Crystals that contain zirconium and their mean nearest-neighbour distance and formation energy

We have now calculated the mean nearest-neighbour distance and formation energy for 17 crystals that contain zirconium, using revTPSS in VASP 6.6.1, and the results are collected in the table.

```
crystal                mean nearest-neighbour distance (Å)  formation energy (eV/atom)
ZrTe (NiAs type)                                     2.912                      −0.972
Zr2NbCN2 (P-3m1)                                     2.268                      −1.346
Ba2ZrTiO6 (Fm-3m)                                    2.193                      −3.233
Zr3Ta2Si3 (P6_3/mcm)                                 2.698                      −0.879
ZrTe (rock salt)                                     2.912                      −0.576
Ba2ZrPbO6 (Fm-3m)                                    2.282                      −2.563
BaZr2PbO6 (I4mm)                                     2.191                      −2.939
Zr3Ti2Si3 (P6_3/mcm)                                 2.694                      −0.964
ZrTiPb2O6 (P4mm)                                     2.089                      −2.408
ZrSi3O8 (C2/m)                                       1.813                      −2.768
Mg4ZrSi2SnN8 (P1)                                    1.873                      −1.023
ZrMoN2 (P4/mmm)                                      2.225                      −0.972
BaZr2PbO6 (Amm2)                                     2.190                      −2.931
Zr3HfN4 (Pm-3m)                                      2.283                      −1.863
ZrGeN2 (P4/mmm)                                      2.281                      −0.611
Zr3Mo2Si3 (P6_3/mcm)                                 2.672                      −0.824
ZrPtSi (half-Heusler)                                2.633                      −0.988
```

Where the mean nearest-neighbour distance is larger, the formation energy is usually higher too. The trend does not hold for ZrTe (NiAs type) compared with ZrGeN2. With 2.912 Å against 2.281 Å, ZrTe (NiAs type) has the larger mean nearest-neighbour distance, but its formation energy of −0.972 eV/atom is lower than that of ZrGeN2, which is −0.611 eV/atom. Likewise, Ba2ZrTiO6 has a larger mean nearest-neighbour distance than Mg4ZrSi2SnN8 (2.193 Å and 1.873 Å), while its formation energy is lower, with −3.233 eV/atom for Ba2ZrTiO6 and −1.023 eV/atom for Mg4ZrSi2SnN8. With a mean nearest-neighbour distance of 2.193 Å for Ba2ZrTiO6 and 2.225 Å for ZrMoN2, the two are close, yet the formation energy is −3.233 eV/atom for Ba2ZrTiO6 and −0.972 eV/atom for ZrMoN2. Of the crystals in the table, ZrTe (rock salt) has the highest formation energy, at −0.576 eV/atom, and Ba2ZrTiO6 the lowest, at −3.233 eV/atom.